Ionisation energy and band gap calculated for films with (110) faces

For each of 7 films with (110) faces, the following table gives the ionisation energy and band gap as calculated with PBE in PySCF 2.15.1. Prior to computing the properties, each structure was relaxed with r2SCAN.

| crystal | crystal structure | film | ionisation energy (eV) | band gap (eV) |
|---|---|---|---|---|
| SnTe(110) | rock salt | 9.1 Å | 4.556 | 0.58 |
| Al2SbP(110) | – | 9 Å, P at the surface | 5.251 | 0.78 |
| AlSb(110) | – | 9 Å, Sb at the surface | 4.903 | 0.81 |
| Al2SbAs(110) | – | 9 Å, As at the surface | 5.060 | 0.92 |
| SrTe(110) | rock salt | 11.9 Å | 3.499 | 1.18 |
| ZnSe(110) | zinc blende | 11.9 Å | 5.556 | 1.79 |
| Cs2IBr(110) | P4/mmm | 9.3 Å | 5.001 | 3.58 |

The smallest band gap is found for SnTe(110) (0.58 eV), the largest band gap for Cs2IBr(110) (3.58 eV). No clear relation between the band gap and the ionisation energy is apparent in this table.